**Calculated band gaps for crystals of space group Fm-3m**

Listed below are the band gaps of 12 crystals of space group Fm-3m. The values were calculated with CP2K at the PBEsol level. Prior to these calculations, all structures were relaxed with r2SCAN. Unlike the other quantities, the mean atomic mass is fixed by the chemical formula and requires no calculation.

\begin{tabular}{lrr}
\hline
crystal & band gap (eV) & mean atomic mass (u) \\
\hline
Sr6HfO8 & 3.55 & 55.5 \\
LiHf2BiO6 & 1.05 & 66.9 \\
Sr6ZrO8 & 3.73 & 49.7 \\
K2ZrRuO6 & 0.00 & 36.6 \\
Sr2HfSiO6 & 4.23 & 47.8 \\
Fe7Co & 0.00 & 56.2 \\
Sr2TiSnO6 & 3.11 & 43.8 \\
Ba2CoMoO6 & 0.00 & 52.6 \\
Cs2TeI6 & 1.17 & 128.3 \\
NiWPb2O6 & 1.16 & 75.3 \\
Sr2PdWO6 & 0.00 & 56.1 \\
WPb3O6 & 0.21 & 90.1 \\
\hline
\end{tabular}

For the crystals considered here, mean atomic mass and band gap vary largely independently of each other. Sr6HfO8 and Sr2PdWO6 have nearly the same mean atomic mass (55.5 u and 56.1 u) but clearly different band gaps (3.55 eV and 0.00 eV).